Below are the work function and density of states near the Fermi level of 14 films that contain nitrogen. Each value was computed with revPBE in SIESTA 5.4.2. The structures were not relaxed with the method used here but were obtained earlier with PBEsol.

| crystal | crystal structure | film | work function (eV) | DOS within 0.2 eV of the Fermi level (states/eV per atom) |
|---|---|---|---|---|
| Ti3CN2(10-10) | P-3m1 | 5.2 Å | 3.362 | 0.471 |
| InB2N3(110) | – | 8 Å, In at the surface | 3.383 | 0.255 |
| Zr2AlN3(001) | I4/mmm | 13.3 Å | 0.655 | 0.318 |
| Ti2VC2N(110) | I4mm | 4.2 Å | 3.207 | 0.470 |
| ZrHfTiN3(010) | Imm2 | 4.4 Å | 1.720 | 0.448 |
| Nb2N(10-10) | P-31m | 4.6 Å | 3.066 | 0.702 |
| Hf3TiN2(010) | Amm2 | 15.0 Å | 2.955 | 0.692 |
| ZrN(10-10) | NiAs type | 8.2 Å | 3.294 | 0.367 |
| TiMoN2(10-10) | P-3m1 | 7.4 Å | 3.835 | 0.565 |
| Sc2ZrN3(110) | – | 10 Å, Zr at the surface | 2.209 | 0.378 |
| HfWN2(11-20) | P-6m2 | 7.3 Å | 3.736 | 0.554 |
| Hf6Al2CN(110) | C2/m | 12.7 Å | 2.708 | 0.728 |
| ZrHfN2(11-20) | P-6m2 | 4.7 Å | 3.022 | 0.643 |
| ZrTi2N2O(110) | I4mm | 8.7 Å | 2.006 | 0.491 |

The density of states near the Fermi level is highest for Hf6Al2CN(110) (0.728 states/eV per atom) and lowest for InB2N3(110) (0.255 states/eV per atom). In this set of crystals, work function and density of states near the Fermi level appear to be unrelated. With work functions of 3.362 eV and 3.383 eV, Ti3CN2(10-10) and InB2N3(110) are almost equal in work function. Their densities of states near the Fermi level, 0.471 states/eV per atom and 0.255 states/eV per atom, are not. Among the 5 crystals that contain hafnium, the density of states near the Fermi level averages 0.613 states/eV per atom, and among the others it averages 0.446 states/eV per atom.